### Crystals of four elements compared by longitudinal speed of sound and maximum zone-centre phonon frequency without LO shift

The following table gives calculated values of longitudinal speed of sound and maximum zone-centre phonon frequency without LO shift for 11 crystals of four elements. All values were obtained with SevenNet-l3i5 in SevenNet 0.13.0.

| crystal | structure | longitudinal speed of sound (km/s) | max. phonon at Γ, no LO shift (cm⁻¹) |
|---|---|---|---|
| Ba2ZrTiO6 | Fm-3m | 6.829 | 756 |
| TaRuPb2O6 | P4/mmm | 5.068 | 711 |
| Sc2CoMoO6 | C2/m | 5.213 | 620 |
| Sc2CoRuO6 | C2/m | 5.114 | 595 |
| YSc2In2N5 | Imm2 | 6.819 | 559 |
| Zn2CdSnO4 | P1 | 4.501 | 473 |
| ZrHfTi2Si8 | Pm | 6.583 | 393 |
| MgGa2Se2S2 | C2 | 4.002 | 333 |
| BaSrZnP2 | Cmc2_1 | 4.071 | 253 |
| Cd3TeSeS | Cm | 3.398 | 244 |
| SrZrAg2Te4 | Cmm2 | 2.416 | 220 |

The longitudinal speed of sound and the maximum zone-centre phonon frequency without LO shift rise together in most cases, though not in every pair of crystals. YSc2In2N5 departs from this trend. Its longitudinal speed of sound is higher than that of TaRuPb2O6 (6.819 km/s against 5.068 km/s), yet its maximum zone-centre phonon frequency without LO shift is lower (559 cm⁻¹ against 711 cm⁻¹).

The comparison of ZrHfTi2Si8 with Sc2CoRuO6 likewise departs from the trend. Here ZrHfTi2Si8 exhibits the higher longitudinal speed of sound (6.583 km/s versus 5.114 km/s), yet its maximum zone-centre phonon frequency without LO shift of 393 cm⁻¹ is lower than the 595 cm⁻¹ found for Sc2CoRuO6. Ba2ZrTiO6 stands at the upper end of the range, with a maximum zone-centre phonon frequency without LO shift of 756 cm⁻¹, and SrZrAg2Te4 at the lower end, with 220 cm⁻¹. Of the crystals in the table, 5 contain oxygen. Their mean maximum zone-centre phonon frequency without LO shift is 631 cm⁻¹, while that of the remaining crystals is 334 cm⁻¹.